## Point defects in crystals that contain titanium: change in volume per atom and distance to the site's neighbours

In this experiment 18 point defects in crystals that contain titanium were calculated with MACE-MPA-0 in MACE, and their change in volume per atom and distance to the site's neighbours are set out below.

| crystal | crystal structure | defect | change in volume (%) | mean distance to neighbours (Å) |
|---|---|---|---|---|
| TiInF4 | P-43m | Pb-doped, cell of 24 atoms | 11.572 | 3.279 |
| Sr2TiO4 | I4/mmm | 12.5% Se | 30.090 | 3.097 |
| Mg7Ti | P-6m2 | Ag-doped, cell of 24 atoms | -1.597 | 3.090 |
| Ti | hcp | 5.56% Sr | 4.707 | 3.078 |
| Ba2HfTiO6 | Fm-3m | Rb-doped, cell of 40 atoms | -0.225 | 2.953 |
| HfTiSi3Ge | C2 | 25% Sb | 1.653 | 2.821 |
| Zr3Ti2Si3 | P6_3/mcm | 25% Hf | 1.686 | 2.760 |
| ZrTiSi2 | Pm | 25% Ta | 0.236 | 2.715 |
| TiSi | Pnma | 25% Hf | 4.566 | 2.702 |
| Ti2NbVSi8 | Pmm2 | 12.5% Ge | 1.834 | 2.637 |
| Zr2HfTiO8 | P2 | 4.17% As | 2.083 | 2.549 |
| TiS | NiAs type | W-doped, cell of 36 atoms | -0.478 | 2.475 |
| Hf3TiN4 | C2/m | O-doped, cell of 48 atoms | 0.238 | 2.328 |
| ZrTi4N5 | I4/m | P-doped, cell of 30 atoms | 2.944 | 2.326 |
| Ti2SnC | P6_3/mmc | 12.5% B, +1.6% biaxial strain in the (0001) plane | 0.201 | 2.202 |
| Ti5C2N3 | I4/mmm | 20% W | 1.342 | 2.159 |
| TiSiC2 | R3m | Hf-doped, −1% biaxial strain in the (0001) plane, cell of 64 atoms | 0.392 | 2.152 |
| TiSi3O8 | P2/m | 12.5% N | 2.013 | 1.822 |

No crystal in the table exceeds Sr2TiO4 with 12.5% Se in change in volume per atom (30.090 %), and none falls below Ag-doped Mg7Ti (-1.597 %). Whether the change in volume per atom is high or low tells little about the distance to the site's neighbours of these crystals. Averaged over the 4 crystals that contain oxygen, the change in volume per atom is 8.490 %, against 2.093 % for the others.